## Table of change in volume per atom, substitution energy and distance to the site's neighbours for carbon-doped crystals that contain arsenic

The table below lists the change in volume per atom, substitution energy and distance to the site's neighbours of 7 carbon-doped crystals that contain arsenic. All values were calculated with PET-OMat-S+D3(BJ) in UPET 0.3.1.

```json
[
  {"crystal": "As2S3", "crystal structure": "C2/m", "defect": "C-doped, cell of 30 atoms", "change in volume (%)": -0.2, "substitution energy (eV)": 2.48, "mean distance to neighbours (Å)": 2.3567},
  {"crystal": "OsAs2", "crystal structure": "Pnnm", "defect": "C-doped, cell of 24 atoms", "change in volume (%)": -1.4, "substitution energy (eV)": 3.81, "mean distance to neighbours (Å)": 2.3258},
  {"crystal": "Ga2InAs3", "crystal structure": "P3m1", "defect": "C-doped, cell of 36 atoms", "change in volume (%)": -3.3, "substitution energy (eV)": 2.13, "mean distance to neighbours (Å)": 2.1364},
  {"crystal": "Sb2AsS2", "crystal structure": "C2/m", "defect": "C-doped, cell of 30 atoms", "change in volume (%)": -2.0, "substitution energy (eV)": 2.96, "mean distance to neighbours (Å)": 2.0985},
  {"crystal": "Ga3As2P", "crystal structure": "P3m1", "defect": "C-doped, cell of 24 atoms", "change in volume (%)": -4.0, "substitution energy (eV)": 2.56, "mean distance to neighbours (Å)": 2.0582},
  {"crystal": "Ga3AlAs4", "crystal structure": "P3m1", "defect": "C-doped, cell of 32 atoms", "change in volume (%)": -3.7, "substitution energy (eV)": 2.33, "mean distance to neighbours (Å)": 2.0575},
  {"crystal": "GaAs", "crystal structure": "zinc blende", "defect": "C-doped, cell of 32 atoms", "change in volume (%)": -4.1, "substitution energy (eV)": 2.01, "mean distance to neighbours (Å)": 2.0275}
]
```

In most cases, a larger change in volume per atom goes together with a larger distance to the site's neighbours. A comparison of C-doped Sb2AsS2 with C-doped Ga2InAs3 runs against this tendency: C-doped Sb2AsS2 has a larger change in volume per atom (-2.0 % against -3.3 %), and yet its distance to the site's neighbours, 2.0985 Å, is smaller than the 2.1364 Å of C-doped Ga2InAs3. The distance to the site's neighbours ranges from 2.0275 Å for C-doped GaAs to 2.3567 Å for C-doped As2S3. We consider neutral defects only, and their energies are for atoms exchanged with the pure elements.